Calculated mean nearest-neighbour distance and density for crystals that contain zinc

For 18 crystals that contain zinc, we calculated the mean nearest-neighbour distance and density with MACE-MPA-0, using MACE. The results are given below. Unlike the other columns, the mean atomic mass is derived from the formula rather than calculated.

```
crystal              mean atomic mass (u)  mean nearest-neighbour distance (Å)  density (g/cm³)
Mg5Zn3Se8 (R3m)                     59.34                               2.7201             4.81
Rb4ZnAsP (R3m)                      73.31                               2.9734             3.01
ZnPt (P4/mmm)                      130.23                               2.6934            14.83
ZnGeN2 (P3m1)                       41.51                               1.8987             5.71
MgSc4ZnSe8 (F-43m)                  64.38                               2.5938             4.29
Mg3Zn5O8 (C2)                       32.99                               1.9678             4.26
Ti2ZnPt (P4/mmm)                    89.05                               2.7354             9.42
Zn3BeTe4 (Cc)                       89.44                               2.5737             5.31
Mg3Zn3Al4N8 (C2)                    27.17                               1.9518             3.92
GdZn3 (Pmmm)                        88.35                               3.0469             7.33
Zn2SeS (C2/m)                       60.45                               2.5592             5.60
Mg2ZnCdO4 (R-3m)                    36.30                               2.1733             5.62
Mn3Zn2Au (Cmmm)                     82.09                               2.6848             9.26
Mg3ZnSe2S2 (I4/mmm)                 45.04                               2.6594             3.93
CaZnO2 (P3m1)                       34.36                               2.0630             3.77
Zr4Zn3SnO12 (Im-3)                  43.59                               2.1167             5.76
Li2ZnGe (F-43m)                     37.97                               2.6645             4.33
Ca8ZnSnO10 (R-3m)                   33.24                               2.3914             3.95
```

GdZn3 has the largest mean nearest-neighbour distance in the table, and ZnGeN2 has the smallest mean nearest-neighbour distance. Crystals with a higher mean atomic mass tend to have a larger mean nearest-neighbour distance as well. Compared with Mg5Zn3Se8, Zn3BeTe4 has a higher mean atomic mass (89.44 u against 59.34 u) but a smaller mean nearest-neighbour distance (2.5737 Å against 2.7201 Å), contrary to the trend.